### Surface energy and net spin moment per atom of films that contain iron: calculated values

The table below lists the surface energy and net spin moment per atom of 9 films that contain iron, as they were calculated with PBEsol in FLEUR.

```
crystal,crystal structure,film,surface energy (J/m²),net moment per atom (μB)
ZnFeNi2(110),Pmmm,8.1 Å,1.981,0.90
FeNiPt2(110),Pmmm,6.5 Å,2.037,1.13
FeNi2Pt(110),Pmmm,8.4 Å,2.078,1.14
FeNi3(111),Cu3Au type,8.1 Å,2.385,1.19
FePt(101),P4/mmm,4.4 Å,2.092,1.82
Fe2CoNi(110),Pmmm,8.1 Å,2.525,1.87
FeCo(010),Cmmm,6.0 Å,2.658,2.20
Fe3Pt(111),Cu3Au type,4.2 Å,2.265,2.23
Fe3Co(110),P4/mmm,5.9 Å,2.833,2.39
```

The values of the surface energy spanned the range between ZnFeNi2(110), with 1.981 J/m², and Fe3Co(110), with 2.833 J/m². As a tendency, the net spin moment per atom increased along with the surface energy across the table. One exception was Fe2CoNi(110): its surface energy was higher than that of Fe3Pt(111) (2.525 J/m² against 2.265 J/m²), yet its net spin moment per atom, 1.87 μB, was smaller than the 2.23 μB of Fe3Pt(111).